# Formation energy and volume per atom in crystals that contain arsenic

For 9 crystals that contain arsenic, the formation energy and volume per atom were calculated with PBEsol using Quantum ESPRESSO 7.5, and the results are collected in the following table. A calculation of this kind does not reveal whether a crystal can be made. Some of the crystals considered here exist only on paper.

\begin{tabular}{lrr}
\hline
crystal & formation energy (eV/atom) & volume per atom (Å³) \\
\hline
K4HgAs2 (R-3m) & -0.43 & 36.9 \\
BaSrCdAs2 (P3m1) & -0.82 & 29.7 \\
In2AsP (R3m) & -0.20 & 26.7 \\
GaIn2As2P (Imm2) & -0.23 & 25.2 \\
ZnSnAs2 (R3m) & -0.11 & 25.0 \\
Al3As8P3 (P-6) & 0.14 & 24.9 \\
CaHgAs (P6\_3/mmc) & -0.58 & 23.4 \\
AlB3AsP3 (P3m1) & -0.17 & 14.0 \\
Al3As2PO12 (C2) & -2.20 & 13.6 \\
\hline
\end{tabular}

The formation energy does not follow the volume per atom in any evident way here.